This table holds maximum shift of a host atom and defect formation energy of 6 tin interstitials in crystals that contain tin, all worked out by calculation in UPET with PET-OMat-S.

```
crystal     crystal structure                             defect  max. shift of a host atom (Å)  defect formation energy (eV)
PtSnSeS3                 Ima2  Sn interstitial, cell of 25 atoms                           0.09                         0.351
Ge5SnN8                    Pm  Sn interstitial, cell of 29 atoms                           1.12                         3.047
SiSn              zinc blende  Sn interstitial, cell of 33 atoms                           1.79                         3.047
Cd2SnSe3                P-3m1  Sn interstitial, cell of 25 atoms                           2.39                         1.931
Si4GeSn3                P-43m  Sn interstitial, cell of 33 atoms                           2.59                         2.488
ZnCdGeSnO6                 R3  Sn interstitial, cell of 41 atoms                           2.92                         2.816
```

The smallest maximum shift of a host atom is that of the Sn interstitial in PtSnSeS3, 0.09 Å. The largest is that of the Sn interstitial in ZnCdGeSnO6, 2.92 Å. No clear pattern links the defect formation energy to the maximum shift of a host atom among these crystals. The energies refer to neutral defects and to exchange of atoms with the pure elements.